Calculated density, minimum direct gap, mean nearest-neighbour distance and maximum zone-centre phonon frequency without LO shift of crystals of two elements

Listed here are density, minimum direct gap, mean nearest-neighbour distance and maximum zone-centre phonon frequency without LO shift for 10 crystals of two elements. They were obtained from calculations with VASP at the PBEsol level.

| crystal | structure | density (g/cm³) | minimum direct gap (eV) | mean nearest-neighbour distance (Å) | max. phonon at Γ, no LO shift (cm⁻¹) |
|---|---|---|---|---|---|
| Ta2O5 | Cmmm | 7.6 | 2.73 | 1.94 | 854.96 |
| HfO2 | Pca2_1 | 10.7 | 4.56 | 2.05 | 736.33 |
| Si2Ge | I4_1/amd | 3.4 | 0.36 | 2.37 | 481.06 |
| AuF | I4_1/amd | 9.7 | 0.39 | 2.07 | 440.03 |
| RuS2 | Pa-3 | 6.3 | 0.76 | 2.24 | 437.67 |
| MgSe | NiAs type | 4.2 | 2.37 | 2.73 | 369.58 |
| MgSe | P4_2/mnm | 3.1 | 2.51 | 2.55 | 310.05 |
| K2S | P6_3/mmc | 2.2 | 2.16 | 3.18 | 208.99 |
| Na2S | antifluorite | 1.9 | 2.42 | 2.82 | 205.12 |
| CaI2 | rutile | 4.0 | 3.22 | 3.09 | 190.10 |

The density and the mean nearest-neighbour distance broadly move in opposite directions: a higher density usually comes with a smaller mean nearest-neighbour distance. The tendency does not hold for MgSe (NiAs type) compared with Si2Ge. With a higher density (4.2 g/cm³, against 3.4 g/cm³ for Si2Ge), MgSe (NiAs type) has a larger mean nearest-neighbour distance, 2.73 Å against 2.37 Å. The same inconsistency appears for CaI2 relative to MgSe (P4_2/mnm). CaI2 has the higher density (4.0 g/cm³ vs. 3.1 g/cm³), whereas its mean nearest-neighbour distance is larger (3.09 Å vs. 2.55 Å). The density ranges from 1.9 g/cm³ for Na2S to 10.7 g/cm³ for HfO2.